Films that contain indium and their calculated electron affinity, ionisation energy and surface energy

Using PBEsol in Quantum ESPRESSO, we obtain the electron affinity, ionisation energy and surface energy of 15 films that contain indium. The table below lists the results.

| crystal | crystal structure | film | electron affinity (eV) | ionisation energy (eV) | surface energy (J/m²) |
|---|---|---|---|---|---|
| LiInF4(010) | Pbcn | 11.7 Å | 6.111 | 9.320 | 0.580 |
| Ga4InP5(010) | Cm | 5.8 Å | 4.986 | 5.357 | 0.871 |
| Al3In2As5(100) | I-4m2 | 6.2 Å | 4.968 | 5.070 | 0.739 |
| GaIn3N4(010) | Cm | 5.2 Å | 4.824 | 5.304 | 1.512 |
| Al3GaIn2As3P3(010) | Cm | 6.1 Å | 4.819 | 5.233 | 0.825 |
| Al2In3As2P3(010) | Cm | 6.1 Å | 4.808 | 5.261 | 0.760 |
| GaInN2(100) | Pmn2_1 | 6.7 Å | 4.633 | 5.564 | 1.444 |
| InAgSeS(11-20) | R3m | 7.7 Å | 4.445 | 5.530 | 0.252 |
| AlIn2N3(100) | Cmc2_1 | 10.2 Å | 4.418 | 5.281 | 1.614 |
| Al2GaInP4(010) | Cm | 7.9 Å | 4.274 | 5.565 | 0.852 |
| AlGa3In2N6(10-10) | P31m | 14.8 Å | 4.246 | 5.484 | 1.595 |
| MgAlInO4(11-20) | R3m | 6.6 Å | 3.979 | 5.914 | 1.269 |
| AlGaIn2P4(010) | Cm | 8.0 Å | 3.864 | 5.524 | 0.658 |
| In3SbAs2(11-20) | P3m1 | 4.4 Å | 3.675 | 5.003 | 0.401 |
| Y2ScInN4(110) | P4mm | 11.9 Å | 2.620 | 3.555 | 0.982 |

We find no clear connection between the surface energy and the electron affinity of these crystals.